We calculated the band gap and effective electron mass of 8 crystals of space group R3 with PBEsol in SIESTA 5.4.2. The table gives the values. All structures used here had first been relaxed with r2SCAN. No calculation was needed for the mean atomic mass, which followed from the formula.

```
crystal,mean atomic mass (u),band gap (eV),electron mass (mₑ)
Zr3Ge3N8,43,2.141,1.620
GaIn3O6,51,1.251,0.155
Sc3GaO6,30,4.211,1.742
AlIn3O6,47,1.685,0.201
Sc2GaInO6,37,3.189,0.421
LaYAl2O6,38,3.926,0.639
Lu3GaO6,69,3.710,0.352
LuYAl2O6,41,4.041,0.448
```

On the whole, the effective electron mass was larger where the band gap was larger, although the tendency was not strict. Lu3GaO6 did not follow this tendency. Its band gap was larger than that of Zr3Ge3N8 (3.710 eV against 2.141 eV), yet its effective electron mass was smaller, at 0.352 mₑ against 1.620 mₑ. The 3 crystals that contain indium had a mean band gap of 2.042 eV, against 3.606 eV for the remaining crystals. Band gaps from PBEsol tend to be smaller than those found by measurement.